### Films that contain strontium compared by minimum direct gap, mean nearest-neighbour distance and ionisation energy

For 15 films that contain strontium, we calculated minimum direct gap, mean nearest-neighbour distance and ionisation energy with PBE, using VASP. The results are given in the following table.

| crystal | crystal structure | film | minimum direct gap (eV) | mean nearest-neighbour distance (Å) | ionisation energy (eV) |
|---|---|---|---|---|---|
| SrLaI4(001) | C2/c | 12.4 Å | 0.249 | 3.2787 | 2.65 |
| SrPbTe2(11-20) | R-3m | 7.1 Å | 0.587 | 3.2518 | 4.08 |
| SrCa2BiP(110) | P4/mmm | 9.2 Å | 0.628 | 2.9276 | 3.57 |
| SrIn2SbP(11-20) | P6_3mc | 8.8 Å | 0.373 | 2.7321 | 3.69 |
| SrCd2P2(0001) | P-3m1 | 7.3 Å | 0.706 | 2.7105 | 4.20 |
| BaSrCl2F2(110) | Imma | 6.5 Å | 5.013 | 2.6340 | 6.51 |
| SrZn2As2(11-20) | P-3m1 | 4.3 Å | 1.330 | 2.5988 | 4.22 |
| SrO(001) | rock salt | 15.6 Å | 2.433 | 2.5467 | 3.58 |
| SrTiNi2Sb2(11-20) | R3m | 4.3 Å | 0.440 | 2.4561 | 3.65 |
| BaSrZrHfO6(100) | I-4 | 5.9 Å | 3.619 | 2.1119 | 4.94 |
| SrZrO3(100) | Pnma | 5.9 Å | 3.297 | 2.0962 | 5.02 |
| Sr2HfTiO6(100) | I4/m | 5.7 Å | 3.484 | 2.0264 | 5.32 |
| SrCuO2(001) | Cmcm | 4.0 Å | 0.508 | 1.9998 | 4.22 |
| Sr2ZnWO6(010) | P2_1/c | 5.7 Å | 3.058 | 1.9536 | 5.21 |
| SrCO3(110) | Pnma | 8.4 Å | 3.129 | 1.5242 | 5.31 |

There is a general tendency for the mean nearest-neighbour distance to be smaller in crystals whose ionisation energy is higher. Not every pair follows the rule. For BaSrCl2F2(110) the ionisation energy is 6.51 eV and for SrCuO2(001) it is 4.22 eV, yet the mean nearest-neighbour distance of BaSrCl2F2(110) (2.6340 Å) is larger than that of SrCuO2(001) (1.9998 Å). Of all entries, SrCO3(110) shows the smallest mean nearest-neighbour distance, 1.5242 Å, and SrLaI4(001) the largest, 3.2787 Å.